### Values of formation energy, net spin moment per atom and volume per atom for crystals that contain chromium

Below are 14 crystals that contain chromium with their formation energy, net spin moment per atom and volume per atom. All values were calculated with PBE using VASP 6.6.1.

\begin{tabular}{lrrrr}
\hline
crystal & structure & formation energy (eV/atom) & net moment per atom (μB) & volume per atom (Å³) \\
\hline
Cr4AlC3 & P6\_3/mmc & -0.031 & 0.10 & 9.99 \\
Cr22MoC6 & Fm-3m & -0.050 & 0.00 & 10.23 \\
Cr3Fe2NiC & Fd-3m & 0.111 & 0.42 & 10.59 \\
CrFe3P2 & Pm & -0.504 & 0.15 & 11.07 \\
Ta6Cr3Ni3C2 & Imm2 & -0.333 & 0.00 & 13.30 \\
Zn4Cr4Ni3Pt & Amm2 & 0.036 & 0.00 & 13.89 \\
V8CrAlAu2 & Pmmm & -0.074 & 0.00 & 14.10 \\
Zr2Cr3Fe & Amm2 & -0.074 & 0.13 & 14.85 \\
Cr2Pt3P2 & C2/c & -0.317 & 0.71 & 15.28 \\
Hf3Ti6Cr4Ni & P6\_3/mmc & -0.081 & 0.00 & 16.21 \\
Zn2Cr7Al2Hg4 & Fd-3m & 0.321 & 0.00 & 16.91 \\
Mg3Cr2Si & Fd-3m & 0.087 & 0.78 & 17.08 \\
Na8CrAs4 & Fd-3m & -0.385 & 0.15 & 25.09 \\
Cr4Tl13Sb4 & I-4m2 & 0.167 & 0.00 & 29.22 \\
\hline
\end{tabular}

The volume per atom doesn't follow the formation energy in any obvious pattern across this table. Cr4Tl13Sb4 comes out on top for volume per atom with 29.22 Å³, while Cr4AlC3 sits at the bottom with 9.99 Å³. The 4 crystals that contain carbon have a mean volume per atom of 11.03 Å³, the others one of 17.37 Å³.